For 10 crystals that contain oxygen we calculated the minimum direct gaps with rSCAN in VASP, and the table collects the results. The crystal structures were relaxed beforehand with PBE, and these calculations start from those structures. The mean atomic mass is not a calculated result. It follows directly from the formula.

\begin{tabular}{lrr}
\hline
crystal & mean atomic mass (u) & minimum direct gap (eV) \\
\hline
MgZn4O5 (R3m) & 36.6 & 1.39 \\
MgZn2O3 (P3m1) & 33.8 & 1.61 \\
BaTiO3 (P6\_3/mmc) & 46.6 & 2.02 \\
BaZr2PbO6 (Amm2) & 62.3 & 4.29 \\
Ag3PO4 (P-43n) & 52.3 & 0.65 \\
KNaNbVO6 (Pmmm) & 30.2 & 0.80 \\
Sc2TeO2 (I4/mmm) & 49.9 & 1.95 \\
LaScAl2O6 (P-3m1) & 33.4 & 4.38 \\
Sr2HfTiO6 (P4/mmm) & 49.8 & 2.53 \\
Li2HgSi2O6 (R-3) & 33.3 & 2.42 \\
\hline
\end{tabular}

In this table there is no clear connection between the minimum direct gap and the mean atomic mass. The minimum direct gap spans from 0.65 eV for Ag3PO4 up to 4.38 eV for LaScAl2O6.